Crystals of space group Cm compared by bulk modulus, volume per atom and maximum zone-centre phonon frequency without LO shift

Using UPET with PET-OMat-S, we calculated the bulk modulus, volume per atom and maximum zone-centre phonon frequency without LO shift of 12 crystals of space group Cm. Here are the numbers. The mean atomic mass needs no calculation of this kind, since the formula fixes it.

| crystal | bulk modulus (GPa) | volume per atom (Å³) | max. phonon at Γ, no LO shift (cm⁻¹) | mean atomic mass (u) |
|---|---|---|---|---|
| GaSb2AsP2 | 18.9 | 29.2 | 351.3 | 75.0 |
| NbAsI | 27.1 | 27.4 | 273.9 | 98.2 |
| KSrAl2Au2 | 38.8 | 25.2 | 252.7 | 95.8 |
| Al5In3Sb8 | 43.7 | 32.4 | 307.3 | 90.8 |
| Ta3Te5Se | 49.2 | 25.6 | 225.8 | 140.0 |
| ZnCdHg4S6 | 52.0 | 25.6 | 281.1 | 97.7 |
| Cd3Cu3SeS5 | 61.4 | 22.1 | 300.3 | 63.9 |
| AlGa2As3 | 61.9 | 23.7 | 359.5 | 65.2 |
| TiNbSiGe | 127.8 | 16.2 | 396.1 | 60.4 |
| Si2SnC3 | 171.0 | 12.4 | 855.5 | 35.2 |
| TiSiC2 | 175.6 | 11.9 | 801.8 | 25.0 |
| Ta5Nb5Ge6 | 186.9 | 16.9 | 314.8 | 112.8 |

The volume per atom and the bulk modulus mostly move in opposite directions here. A crystal with a larger volume per atom usually has a lower bulk modulus. For Al5In3Sb8 against NbAsI it works the other way: the larger volume per atom belongs to Al5In3Sb8 (32.4 Å³ against 27.4 Å³), but the bulk modulus of Al5In3Sb8 is higher (43.7 GPa against 27.1 GPa). Looking at the bulk modulus, Ta5Nb5Ge6 comes out on top with 186.9 GPa, and GaSb2AsP2 comes last with 18.9 GPa. If we take only the 3 crystals that contain silicon, the mean bulk modulus is 158.1 GPa. For the rest it is 60.0 GPa.